For 9 crystals of two elements, the table lists volume per atom and maximum atomic spin moment as calculated at the LDA level in SIESTA 5.4.2.

```
crystal	structure	volume per atom (Å³)	max. spin moment of an atom (μB)
VTe2	P6_3/mmc	23.90	0.64
NiAg	WC type	13.23	0.20
CoO	rock salt	8.50	1.93
Fe3Sn	Cu3Au type	12.75	2.15
NiAu	R-3m	13.74	0.36
NiIr3	Cu3Au type	13.08	0.53
ReTe2	CdI2 type	24.05	0.87
Fe2Ni	Cmme	10.42	2.26
FeAu	R-3m	14.26	2.77
```

I see no clear relation between maximum atomic spin moment and volume per atom in this table. I find the largest value of maximum atomic spin moment for FeAu, 2.77 μB, and the smallest for NiAg, 0.20 μB. Averaged over the 3 crystals that contain iron, the maximum atomic spin moment is 2.39 μB. For the rest it is 0.76 μB.